How point defects in crystals that contain selenium compare in change in volume per atom, substitution energy and distance to the site's neighbours

For 12 point defects in crystals that contain selenium, we calculate the change in volume per atom, substitution energy and distance to the site's neighbours with PET-MAD-S 1.6+D3(BJ), running the calculations in UPET, and collect the results in the table below.

\begin{tabular}{lrrrrr}
\hline
crystal & crystal structure & defect & change in volume (\%) & substitution energy (eV) & mean distance to neighbours (Å) \\
\hline
W3SeS5 & Cm & Mo-doped, cell of 27 atoms & -0.089 & -0.192 & 2.4283 \\
Mo4Se7S & P3m1 & Cl-doped, cell of 36 atoms & -0.657 & -0.033 & 2.5045 \\
Zn6SeS5 & P3m1 & Cl-doped, cell of 48 atoms & 0.898 & 0.576 & 2.5388 \\
Al2CdSe4 & I-4 & Mg-doped, cell of 35 atoms & 0.535 & 0.207 & 2.5425 \\
GaIn3Se2S2 & P3m1 & As-doped, cell of 32 atoms & 0.055 & 1.645 & 2.5674 \\
Ga3InSe3S & P3m1 & Sn-doped, cell of 32 atoms & 0.163 & 0.950 & 2.6187 \\
Sn4Se3S5 & P3m1 & Sb-doped, cell of 36 atoms & 0.017 & 1.158 & 2.6249 \\
Cu3PSe4 & Pmn2\_1 & Cd-doped, cell of 32 atoms & 2.338 & -0.358 & 2.6378 \\
WSe2 & P6\_3/mmc & Sn-doped, cell of 24 atoms & 0.315 & 2.651 & 2.8791 \\
GeSeS & P3m1 & I-doped, cell of 27 atoms & 4.839 & 0.013 & 2.9120 \\
SnSe2 & CdI2 type & Br-doped, cell of 27 atoms & 1.097 & -0.919 & 2.9165 \\
Sb2Te2Se & P-1 & Br-doped, cell of 30 atoms & 1.514 & -0.286 & 3.1831 \\
\hline
\end{tabular}

Where the change in volume per atom is larger, the distance to the site's neighbours tends to be larger too. Compare Cl-doped Zn6SeS5 with Sb-doped Sn4Se3S5. The change in volume per atom is larger for Cl-doped Zn6SeS5, 0.898 % against 0.017 %, and still the distance to the site's neighbours of Cl-doped Zn6SeS5 is smaller: 2.5388 Å against 2.6249 Å. I-doped GeSeS has the largest change in volume per atom in the table, 4.839 %, while Cl-doped Mo4Se7S has the smallest, -0.657 %.

The defect energies apply to neutral defects and count atoms as exchanged with the pure elements.